Listed below are 10 crystals of space group Fd-3m, each with its formation energy, mean nearest-neighbour distance and density, all calculated with r2SCAN as implemented in VASP.

| crystal | formation energy (eV/atom) | mean nearest-neighbour distance (Å) | density (g/cm³) |
|---|---|---|---|
| Si3N4 | -1.164 | 1.803 | 4.0 |
| Pb2P2O7 | -1.201 | 1.939 | 7.9 |
| Si3Sb4 | 0.418 | 2.655 | 5.2 |
| V2Si2O7 | -2.807 | 1.819 | 4.7 |
| Si3As4 | 0.147 | 2.435 | 4.6 |
| Si3P4 | -0.002 | 2.315 | 2.9 |
| TiNbC2 | -0.906 | 2.198 | 6.4 |
| In2Os2O7 | -1.355 | 2.048 | 9.4 |
| ScAl | -0.068 | 2.926 | 3.1 |
| SnTe2 | -0.125 | 2.968 | 6.1 |

Crystals with a larger mean nearest-neighbour distance tend, on the whole, to have a higher formation energy as well. One departure concerns SnTe2 and Si3As4. With a mean nearest-neighbour distance of 2.968 Å, SnTe2 exceeds Si3As4 (2.435 Å), while its formation energy, at -0.125 eV/atom, is lower than that of Si3As4, at 0.147 eV/atom. A similar mean nearest-neighbour distance does not guarantee a similar formation energy: Si3N4 and V2Si2O7, at 1.803 Å and 1.819 Å, have a formation energy of -1.164 eV/atom and -2.807 eV/atom respectively. Of the crystals in the table, 3 contain oxygen. Their mean formation energy is -1.788 eV/atom, while that of the remaining crystals is -0.243 eV/atom. Of the crystals listed, Si3Sb4 has the highest formation energy, at 0.418 eV/atom, and V2Si2O7 the lowest formation energy, at -2.807 eV/atom.